Here are 14 crystals that contain oxygen. Their mean nearest-neighbour distance and band gap were calculated with PBE in ABINIT. Mean atomic masses are from the formulas, not from the runs.

| crystal | mean nearest-neighbour distance (Å) | band gap (eV) | mean atomic mass (u) |
|---|---|---|---|
| Na3BrO (Pm-3m) | 2.50 | 1.88 | 33 |
| KTaSO2 (P4/mmm) | 2.28 | 0.85 | 57 |
| Sc2CO (P-6m2) | 2.20 | 0.00 | 29 |
| Sr2HfSnO6 (I4/m) | 2.19 | 3.88 | 57 |
| ZrTiPb2O6 (P4/mmm) | 2.16 | 1.74 | 65 |
| AgO (P4_2/mmc) | 2.16 | 0.00 | 62 |
| NaLi2Rh3O6 (C2/m) | 2.10 | 1.24 | 37 |
| PbTiO3 (P4mm) | 1.99 | 1.98 | 61 |
| Mg3ZnO4 (Cm) | 1.99 | 2.56 | 25 |
| LaCuO2 (R-3m) | 1.98 | 2.49 | 59 |
| Zr2HfSiO8 (Cmm2) | 1.94 | 2.58 | 43 |
| TiO2 (P6_222) | 1.82 | 3.39 | 27 |
| LiClO4 (Cmcm) | 1.56 | 5.72 | 18 |
| BPO4 (I-4) | 1.48 | 7.33 | 18 |

At 2.50 Å, the mean nearest-neighbour distance of Na3BrO is the largest here. The mean nearest-neighbour distance of BPO4, 1.48 Å, is the smallest. Where the mean nearest-neighbour distance is larger, the band gap is mostly smaller. Na3BrO breaks the pattern relative to AgO, with a larger mean nearest-neighbour distance (2.50 Å vs 2.16 Å) but a larger band gap (1.88 eV vs 0.00 eV).

Some of these crystals exist only on paper, and calculations of this kind can't show which of them can be made.